For 7 crystals of space group Pm that contain nitrogen, the band gaps were computed with PBE+D3(BJ) using SIESTA 5.4.2, and the results are given in the table. The calculations start from structures previously relaxed with PBEsol. As a quantity determined by the formula, the mean atomic mass is not among the calculated results.

| crystal | mean atomic mass (u) | band gap (eV) |
|---|---|---|
| Si5GeN8 | 23 | 4.045 |
| Ge2SiN4 | 33 | 3.050 |
| AlGaInB5N8 | 24 | 2.809 |
| AlGaBN3 | 25 | 2.669 |
| Ga3AlN4 | 37 | 2.532 |
| SiGe4SnN8 | 39 | 1.945 |
| SiGeSnN4 | 39 | 1.809 |

Crystals with a larger band gap generally have a lower mean atomic mass. Compared with AlGaInB5N8, Ge2SiN4 has a larger band gap (3.050 eV versus 2.809 eV) but a higher mean atomic mass (33 u versus 24 u), contrary to the general pattern. The largest band gap belongs to Si5GeN8 (4.045 eV), the smallest to SiGeSnN4 (1.809 eV).